## Density, density of states near the Fermi level and volume per atom across crystals that contain tin

For 15 crystals that contain tin, the density, density of states near the Fermi level and volume per atom below were calculated with r2SCAN in VASP. The mean atomic mass is not a calculated result but follows from the formula.

| crystal | structure | mean atomic mass (u) | density (g/cm³) | DOS within 0.2 eV of the Fermi level (states/eV per atom) | volume per atom (Å³) |
|---|---|---|---|---|---|
| SiSnAs2 | I-42d | 74 | 5.060 | 0.086 | 24.34 |
| V3GeSnC3 | Pmm2 | 48 | 5.421 | 0.504 | 14.56 |
| SnAs2Te4 | I-4m2 | 111 | 6.150 | 0.562 | 30.04 |
| MgCu4Sn | F-43m | 66 | 7.719 | 0.143 | 14.24 |
| CaSnBi2 | P4/mmm | 144 | 8.101 | 0.496 | 29.55 |
| In2Ni3Sn2 | C2/m | 92 | 8.579 | 0.428 | 17.78 |
| InCu6Sn | P4/mmm | 77 | 9.164 | 0.277 | 13.93 |
| Co3PtSi2Sn2 | Pm | 83 | 9.187 | 0.541 | 15.03 |
| Cu3Ag3Sn2 | P-6m2 | 94 | 9.405 | 0.253 | 16.59 |
| Cu5PdSn2 | Pmm2 | 83 | 9.538 | 0.294 | 14.40 |
| MnPtSn | P4_2/mmc | 123 | 10.046 | 0.351 | 20.32 |
| HfAg5Sn2 | Pmm2 | 119 | 10.194 | 0.379 | 19.45 |
| MnRu2Sn | Heusler | 94 | 10.456 | 0.790 | 14.92 |
| AgAu2Sn | Amm2 | 155 | 13.495 | 0.261 | 19.09 |
| Ta3Sn | Cu3Au type | 165 | 14.702 | 0.914 | 18.68 |

The density ranges from 5.060 g/cm³ for SiSnAs2 to 14.702 g/cm³ for Ta3Sn. The density tends to be higher where the mean atomic mass is higher. One exception: CaSnBi2 has a higher mean atomic mass than Cu5PdSn2 (144 u against 83 u), while its density is lower (8.101 g/cm³ against 9.538 g/cm³). CaSnBi2 has heavier atoms than Cu5PdSn2 but is still less dense. The cause is the larger room each atom of CaSnBi2 takes up, 29.55 Å³ compared with 14.40 Å³. SnAs2Te4 and Co3PtSi2Sn2 also deviate. The mean atomic mass of SnAs2Te4 is higher (111 u against 83 u), but its density, 6.150 g/cm³, is lower than the 9.187 g/cm³ of Co3PtSi2Sn2. Despite heavier atoms, SnAs2Te4 has the lower density. Each atom occupies 30.04 Å³ against 15.03 Å³ for Co3PtSi2Sn2, and since density is mean atomic mass over volume per atom, the larger volume explains the result. Averaged over the 3 crystals that contain silver, the density is 11.031 g/cm³. The remaining crystals average 8.677 g/cm³.